Using MACE at the MACE-MPA-0 level, we calculated the Debye temperature, elastic constant C11, bulk modulus and formation energy of 11 crystals of space group P6/mmm. The results are tabulated below.

```
crystal,elastic Debye temperature (K),C11 (GPa),bulk modulus (GPa),formation energy (eV/atom)
ThCu2,219.56,150,101.3,-0.21
BaLi5,221.78,20,11.6,0.02
BaSrPt10,248.23,217,161.3,-0.51
YIr5,290.26,329,239.1,-0.26
TaCu2,325.83,309,191.1,0.04
LaAl3Pd2,339.34,140,91.6,-0.84
ScRh5,339.45,243,170.2,-0.16
Cu2Mo,405.26,322,211.3,0.25
TaCo6Ge6,413.31,308,196.3,-0.19
ScFe5,480.07,220,124.1,-0.06
NdMn6Si6,495.02,198,125.0,-0.41
```

The highest bulk modulus in the table belongs to YIr5, at 239.1 GPa, and the lowest to BaLi5, at 11.6 GPa. Sorting the table by bulk modulus shows the elastic constant C11 generally increasing as well, with some exceptions. The tendency does not hold for BaSrPt10 and ScFe5. The bulk modulus is 161.3 GPa for BaSrPt10 and 124.1 GPa for ScFe5, while the elastic constant C11 is 217 GPa and 220 GPa respectively, so the elastic constant C11 of BaSrPt10 is lower.